Using MACE at the MACE-MPA-0 level, the distance to the site's neighbours and change in volume per atom were worked out for 10 point defects in crystals that contain titanium, as the table shows.

```
crystal    crystal structure                      defect  mean distance to neighbours (Å)  change in volume (%)
Ti                       hcp                    2.08% Sr                           3.0372                 1.397
HfTiSiC                   Pm  In-doped, cell of 32 atoms                           2.7053                 1.982
HfTiPb2O6               I4mm                    12.5% Bi                           2.6377                -0.002
Ba2TiSnO6               Amm2   N-doped, cell of 30 atoms                           1.8132                 0.541
TiAl2Co2                I4mm                      10% Ge                           2.4488                -0.038
TiAl3CuPt               Amm2                      25% Zn                           2.7732                 0.606
Ti3N2                   R-3c                     12.5% C                           2.1190                 0.761
Ti2AlN              P6_3/mmc                    12.5% Si                           2.8824                -0.770
Ti3NbCN3                 R3m  Mn-doped, cell of 32 atoms                           2.1741                 0.182
TiAu2                 I4/mmm  Mn-doped, cell of 27 atoms                           2.8445                 0.004
```

No crystal in the table exceeded the distance to the site's neighbours of Ti with 2.08% Sr, which came to 3.0372 Å, and none fell below the 1.8132 Å of N-doped Ba2TiSnO6. The changes in volume per atom did not follow the distances to the site's neighbours in any evident way.